Minimum direct gap, formation energy and density of crystals that contain indium

For 17 crystals that contain indium we now have minimum direct gap, formation energy and density, calculated at the PBEsol level in the unnamed code. They are all in the table.

| crystal | minimum direct gap (eV) | formation energy (eV/atom) | density (g/cm³) |
|---|---|---|---|
| Ga3In2N5 (I-4m2) | 0.5 | −0.301 | 6.55 |
| In2Si2O7 (C2/m) | 2.9 | −2.316 | 5.00 |
| Ga5InP6 (Cm) | 1.3 | −0.366 | 4.30 |
| Al2GaInN4 (P-42m) | 1.9 | −0.820 | 5.17 |
| GaIn4P5 (R3m) | 0.5 | −0.227 | 4.67 |
| InAlN2 (P4/mmm) | 2.4 | −0.318 | 6.58 |
| BaInIO2 (Cmcm) | 2.5 | −1.903 | 5.42 |
| InAlN2 (I-42d) | 1.4 | −0.706 | 5.55 |
| Al3InAs2P2 (C2) | 1.5 | −0.427 | 3.72 |
| GaIn3P4 (Cm) | 0.7 | −0.242 | 4.66 |
| Al3InAs4 (Cm) | 1.2 | −0.359 | 4.28 |
| Y6AlInN8 (C2/m) | 0.8 | −1.449 | 6.13 |
| GaInO3 (Pnma) | 1.8 | −1.742 | 7.31 |
| AlGa2In3P6 (C2) | 1.2 | −0.318 | 4.25 |
| YSc2InN4 (I-4m2) | 0.7 | −1.389 | 5.88 |
| In4AsP3 (Amm2) | 0.3 | −0.200 | 5.00 |
| Ga7InAs8 (Pm) | 0.2 | −0.285 | 5.36 |

On the whole, crystals with a larger minimum direct gap have a lower formation energy, though not every pair follows this. InAlN2 (P4/mmm) and Y6AlInN8 don't fit this. The minimum direct gap of InAlN2 (P4/mmm) is larger (2.4 eV vs. 0.8 eV), but its formation energy of −0.318 eV/atom is higher than the −1.449 eV/atom of Y6AlInN8. Likewise for Ga5InP6 and YSc2InN4: with 1.3 eV against 0.7 eV, Ga5InP6 has the larger minimum direct gap, yet Ga5InP6 is the one whose formation energy is higher (−0.366 eV/atom vs. −1.389 eV/atom). Splitting the table: the 3 crystals that contain oxygen average 2.4 eV in minimum direct gap, the rest 1.0 eV. In2Si2O7 comes out with the largest minimum direct gap, 2.9 eV. The smallest minimum direct gap belongs to Ga7InAs8, at 0.2 eV. One caveat: calculations of this type can't tell whether all of these crystals can be made, and some are only on paper.